### Single layers: band gap and net spin moment per atom

For 10 single layers, the table gives the band gap and net spin moment per atom. These are calculated values, obtained with PBE in CP2K 2026.2. The geometries used here come from an earlier relaxation with rev-vdW-DF2, not with the method that produced the tabulated values.

```
crystal	band gap (eV)	net moment per atom (μB)
TaCrSe4	0.00	0.5
NbCrSe2S2	0.00	0.4
NbCrSe4	0.00	0.4
Mn2P2Te3S3	0.00	0.9
TiMnI6	0.41	0.6
CrGaS2Br2	0.53	0.5
Ag2ReCl6	0.89	0.3
Na2ReI6	1.09	0.3
Ni2BrCl3	1.10	0.7
CrAlCl2O2	1.30	0.5
```

Na2ReI6 and Ni2BrCl3 have nearly the same band gap (1.09 eV and 1.10 eV), but their net spin moments per atom differ clearly: 0.3 μB against 0.7 μB. If you sort the entries by band gap, the net spin moment per atom does not follow any clear pattern.